## Table of electron affinity and minimum direct gap for films with (110) faces

This data set lists the electron affinity and minimum direct gap of 8 films with (110) faces, all calculated with PBEsol in GPAW 26.7.0 with local orbitals. Structural relaxation was done in a separate, earlier step with r2SCAN, and the values here were computed on the resulting structures.

| crystal | crystal structure | film | electron affinity (eV) | minimum direct gap (eV) |
|---|---|---|---|---|
| Ta2O5(110) | C2/c | 9.1 Å | 3.82 | 2.9 |
| Ba2YNbO6(110) | Fm-3m | 6.0 Å | 2.73 | 2.3 |
| SiO2(110) | C222_1 | 13.1 Å | 4.33 | 2.2 |
| MgGeP2(110) | I-42d | 4.1 Å | 4.30 | 1.4 |
| BAs(110) | zinc blende | 8.4 Å | 4.66 | 1.3 |
| SiGe(110) | zinc blende | 7.8 Å, H-capped | 3.20 | 1.2 |
| CdGeP2(110) | I-42d | 8.1 Å | 4.42 | 1.0 |
| SnPbTe2(110) | P4/mmm | 6.4 Å | 3.44 | 0.8 |

The electron affinity ranges from 2.73 eV for Ba2YNbO6(110) up to 4.66 eV for BAs(110). There is no evident connection between the minimum direct gap and the electron affinity of the crystals listed here.